We calculated Drude plasma energy, product of resistivity and mean free path and density for 6 crystals that contain cobalt. All values come from PBEsol calculations carried out in VASP.

```
crystal                Drude plasma energy (eV)  resistivity × mean free path (×10⁻¹⁶ Ω m²)  density (g/cm³)
CoCuPdSn (P3m1)                             1.8                                       37.54             9.11
Sc2Co (I4/mcm)                              3.1                                       13.33             4.61
LaCo2Si2 (I4/mmm)                           4.0                                       13.30             6.68
HfCoSi (half-Heusler)                       3.1                                       11.14             9.43
FeCo2Pt (P-6m2)                             5.3                                        8.23            12.67
FeCoPt (Imm2)                               5.7                                        7.29            13.80
```

As a rule, though not without exceptions, the product of resistivity and mean free path is smaller for crystals whose density is higher. A departure from this pattern is seen for CoCuPdSn and Sc2Co. Their densities are 9.11 g/cm³ and 4.61 g/cm³, so CoCuPdSn has the higher density, but the products of resistivity and mean free path are 37.54 ×10⁻¹⁶ Ω m² and 13.33 ×10⁻¹⁶ Ω m², so the product of resistivity and mean free path of CoCuPdSn is larger. Among these crystals, FeCoPt has the highest density, 13.80 g/cm³, and Sc2Co has the lowest, 4.61 g/cm³.